Calculated volume per atom, formation energy and density, crystals that contain zirconium

The following table holds volume per atom, formation energy and density of 10 crystals that contain zirconium, as computed with PBE in CP2K 2026.2. We take the mean atomic mass from the formula, not from the calculations.

```json
[
  {"crystal": "ZrHfTi2Ge4", "structure": "Pmm2", "volume per atom (Å³)": 17.930, "mean atomic mass (u)": 82.00, "formation energy (eV/atom)": -0.48, "density (g/cm³)": 7.594},
  {"crystal": "ZrNbSi2", "structure": "Immm", "volume per atom (Å³)": 17.130, "mean atomic mass (u)": 60.08, "formation energy (eV/atom)": -0.46, "density (g/cm³)": 5.823},
  {"crystal": "ZrCu", "structure": "CsCl type", "volume per atom (Å³)": 17.542, "mean atomic mass (u)": 77.39, "formation energy (eV/atom)": -0.13, "density (g/cm³)": 7.325},
  {"crystal": "ZrHfSe4", "structure": "P-4m2", "volume per atom (Å³)": 24.183, "mean atomic mass (u)": 97.60, "formation energy (eV/atom)": -1.08, "density (g/cm³)": 6.702},
  {"crystal": "Sr2ZrHfO6", "structure": "Pmna", "volume per atom (Å³)": 14.116, "mean atomic mass (u)": 54.09, "formation energy (eV/atom)": -3.37, "density (g/cm³)": 6.363},
  {"crystal": "ZrHf2Nb2N5", "structure": "I4mm", "volume per atom (Å³)": 11.461, "mean atomic mass (u)": 70.41, "formation energy (eV/atom)": -1.56, "density (g/cm³)": 10.201},
  {"crystal": "ZrNbGe2", "structure": "Immm", "volume per atom (Å³)": 18.363, "mean atomic mass (u)": 82.35, "formation energy (eV/atom)": -0.43, "density (g/cm³)": 7.447},
  {"crystal": "ZrSiCN", "structure": "P4/mmm", "volume per atom (Å³)": 11.241, "mean atomic mass (u)": 36.33, "formation energy (eV/atom)": -0.35, "density (g/cm³)": 5.367},
  {"crystal": "ZrHfGeSnO6", "structure": "R3m", "volume per atom (Å³)": 14.682, "mean atomic mass (u)": 55.70, "formation energy (eV/atom)": -2.48, "density (g/cm³)": 6.300},
  {"crystal": "Zr2Hf2Nb2C3N3", "structure": "Pm", "volume per atom (Å³)": 11.960, "mean atomic mass (u)": 66.94, "formation energy (eV/atom)": -1.30, "density (g/cm³)": 9.294}
]
```

We see a general tendency for a larger volume per atom to go with a higher mean atomic mass. Compare ZrHfGeSnO6 with ZrHf2Nb2N5: the volume per atom of ZrHfGeSnO6 is larger (14.682 Å³ against 11.461 Å³), and still its mean atomic mass is lower, at 55.70 u against 70.41 u. ZrHfSe4 has the largest volume per atom in the table, at 24.183 Å³, and ZrSiCN the smallest, at 11.241 Å³.